We calculated the mean nearest-neighbour distance and density of states near the Fermi level of 14 films that contain zirconium. The method was PBEsol. The program was Quantum ESPRESSO 7.5. The results are collected in the table below.

| crystal | crystal structure | film | mean nearest-neighbour distance (Å) | DOS within 0.2 eV of the Fermi level (states/eV per atom) |
|---|---|---|---|---|
| Zr2Ti3N5(001) | C2/m | 4.9 Å | 2.0434 | 0.4 |
| Zr3CN2(10-10) | P-3m1 | 5.6 Å | 2.0793 | 0.5 |
| ZrNbC2(11-20) | R-3m | 8.0 Å | 2.1643 | 0.3 |
| ZrHf5N6(100) | C2/m | 6.8 Å | 2.1914 | 0.3 |
| Zr3Hf2C2N3(010) | Immm | 4.6 Å | 2.1942 | 0.3 |
| ZrC(001) | rock salt | 4.7 Å | 2.1963 | 0.1 |
| ZrN(001) | rock salt | 11.4 Å | 2.2312 | 0.3 |
| Zr2CO(110) | P4/mmm | 9.2 Å | 2.2317 | 0.4 |
| ZrHfC2(11-20) | R-3m | 8.2 Å | 2.2390 | 0.4 |
| Zr2SeC(11-20) | R-3m | 3.5 Å | 2.2447 | 0.8 |
| Zr2CS(11-20) | P6_3/mmc | 6.8 Å | 2.3053 | 0.5 |
| ScZrCu2(110) | P4/mmm | 4.5 Å | 2.5774 | 1.4 |
| Zr2Ir(101) | I4/mcm | 8.5 Å | 2.6466 | 1.1 |
| ZrHf(11-20) | WC type | 4.8 Å | 2.9445 | 1.2 |

The mean nearest-neighbour distance is largest for ZrHf(11-20). Its value is 2.9445 Å. The mean nearest-neighbour distance is smallest for Zr2Ti3N5(001). Its value is 2.0434 Å. A pattern appears when we sort by density of states near the Fermi level. As the density of states near the Fermi level becomes higher, the mean nearest-neighbour distance mostly becomes larger. Some crystals may break the pattern. The trend has exceptions, and Zr2Ti3N5(001) and ZrC(001) are one example. Zr2Ti3N5(001) has a higher density of states near the Fermi level than ZrC(001) (0.4 states/eV per atom versus 0.1 states/eV per atom). Still, the mean nearest-neighbour distance of Zr2Ti3N5(001) is smaller (2.0434 Å versus 2.1963 Å).